## Calculated maximum gap near the Fermi level and defect formation energy for lithium interstitials

Here are 16 lithium interstitials with their maximum gap near the Fermi level and defect formation energy. The values come from PBEsol calculations run in Quantum ESPRESSO 7.5.

| crystal | crystal structure | defect | max. gap near the Fermi level (eV) | defect formation energy (eV) |
|---|---|---|---|---|
| BN | wurtzite | Li interstitial, +1.5% biaxial strain in the (0001) plane, cell of 37 atoms | 4.72 | 6.933 |
| Zn2SiO4 | I-42d | Li interstitial, cell of 29 atoms | 2.67 | 0.750 |
| LaYH6O6 | P-6 | Li interstitial, cell of 29 atoms | 2.76 | 0.504 |
| SrCaTi2O6 | I-42m | Li interstitial, cell of 41 atoms | 2.36 | 0.783 |
| BaSnO3 | cubic perovskite | Li interstitial, cell of 36 atoms | 0.87 | 0.257 |
| NaF | rock salt | Li interstitial, cell of 33 atoms | 6.08 | 2.013 |
| MgZnO2 | R-3m | Li interstitial, cell of 29 atoms | 2.56 | 2.800 |
| Si2Ge | P3m1 | Li interstitial, cell of 25 atoms | 0.48 | 0.227 |
| Na2Te | antifluorite | Li interstitial, cell of 25 atoms | 1.79 | 0.707 |
| K4NaCl5 | C2/m | Li interstitial, cell of 31 atoms | 4.94 | 1.501 |
| MgAlGaO4 | R3m | Li interstitial, cell of 29 atoms | 2.68 | 1.286 |
| ScN | zinc blende | Li interstitial, cell of 33 atoms | 2.33 | 0.245 |
| K6MgO4 | P6_3mc | Li interstitial, cell of 45 atoms | 1.78 | 1.135 |
| ZrHf2TiO8 | P-42m | Li interstitial, cell of 25 atoms | 3.28 | 1.130 |
| MgZn3O4 | P3m1 | Li interstitial, cell of 33 atoms | 1.06 | 0.160 |
| NaMnO2 | P-1 | Li interstitial, cell of 25 atoms | 1.07 | 1.281 |

As a rule, though with exceptions, the maximum gap near the Fermi level is larger where the defect formation energy is higher. The Li interstitial in NaMnO2 and the Li interstitial in LaYH6O6 go against this. The Li interstitial in NaMnO2 has the higher defect formation energy of the two (1.281 eV against 0.504 eV), yet its maximum gap near the Fermi level is smaller: 1.07 eV against 2.76 eV. The same thing happens with the Li interstitial in MgZnO2 and the Li interstitial in ZrHf2TiO8. With 2.800 eV, the Li interstitial in MgZnO2 has the higher defect formation energy (against 1.130 eV for the Li interstitial in ZrHf2TiO8), but its maximum gap near the Fermi level is smaller: 2.56 eV against 3.28 eV.

Defect energies are given for neutral defects, with atoms exchanged with the pure elements.